The following table gives the longitudinal speed of sound, Debye temperature and shear modulus for 11 crystals that contain cadmium. The values are results of PET-OMat-S calculations run in UPET.

```
crystal        structure  longitudinal speed of sound (km/s)  elastic Debye temperature (K)  shear modulus (GPa)
CdHgTeSe            Pmm2                                2.94                         150.90                13.65
Cd3HgTeSeS2         Amm2                                3.31                         167.93                13.60
CaCd           CsCl type                                3.37                         203.74                15.65
Cd6Te3SeS2            Cm                                3.38                         173.68                14.21
Cd12Te2Se9S           Cm                                3.44                         179.71                15.00
GaInCd4Ag2Se8       Amm2                                3.49                         185.64                15.48
Cd5Hg2S7             R3m                                3.77                         204.36                17.65
Zn2Cd2Se3S          Fmm2                                3.98                         232.38                21.36
Zn2Cd9HgS12           Cm                                4.09                         227.58                18.89
CdSnN2             P-4m2                                5.25                         364.25                51.03
CdCo4O5            I-4m2                                5.30                         318.24                26.95
```

Among the entries, CdSnN2 has the highest Debye temperature, at 364.25 K, and CdHgTeSe has the lowest Debye temperature, at 150.90 K. As a rule, though not without exceptions, a higher Debye temperature is accompanied by a higher shear modulus. The trend does not hold for all pairs. The Debye temperature of Cd3HgTeSeS2 is higher than that of CdHgTeSe (167.93 K against 150.90 K), but its shear modulus is lower (13.60 GPa against 13.65 GPa). Separating out the 6 crystals that contain selenium gives a mean Debye temperature of 181.71 K for this subset and 263.63 K for the others.